Here you find 12 crystals of space group P1 with their lattice parameter b and Young's modulus, each calculated with GFN1-xTB in tblite.

```
crystal        b (Å)  Young's modulus (GPa)
AlGa6InAs4P4   8.059                  83.06
Al6GaBP8       7.726                  99.42
Si4Ge6SnPb     7.205                  83.69
Si3Ge5SnPb     7.189                  81.74
AlGaInAs3      6.998                  54.47
AlGa2As2P      6.943                  62.92
Al2Ga4As5P     6.934                  80.22
Al3Ga3As4P2    6.901                  82.66
Si8GeSnC10     6.386                 311.10
Co2Ni2Si3Ge    6.157                 135.24
HfSi4GeN8      5.928                 147.11
AlGa3In2As3P3  5.733                  76.26
```

This set of crystals shows no clear link between Young's modulus and lattice parameter b. The Young's modulus is highest for Si8GeSnC10, at 311.10 GPa, and lowest for AlGaInAs3, at 54.47 GPa.

The results do not show whether all of these crystals can be made. Some are known only from calculations.